Computed density of states near the Fermi level and work function for a set of films with (010) faces that contain copper

I calculated the density of states near the Fermi level and work function of 7 films with (010) faces that contain copper with LDA, using VASP 6.6.1, and the values are collected below.

| crystal | crystal structure | film | DOS within 0.2 eV of the Fermi level (states/eV per atom) | work function (eV) |
|---|---|---|---|---|
| Li2CuO2(010) | Immm | 5.4 Å | 0.19 | 3.6 |
| Cu2AgSn(010) | P2_1/m | 6.5 Å | 0.31 | 4.8 |
| Al5Cu2(010) | P-1 | 17.0 Å | 0.41 | 4.4 |
| AlCu(010) | C2/m | 4.0 Å | 0.42 | 4.8 |
| CuAuSn2(010) | Pnnm | 3.6 Å | 0.52 | 4.6 |
| Ti3AlCu2(010) | Pmmn | 8.3 Å | 1.01 | 4.4 |
| Ti2CoCu(010) | P2_1/m | 7.5 Å | 1.04 | 3.9 |

I find no clear link between the work function and the density of states near the Fermi level in this set.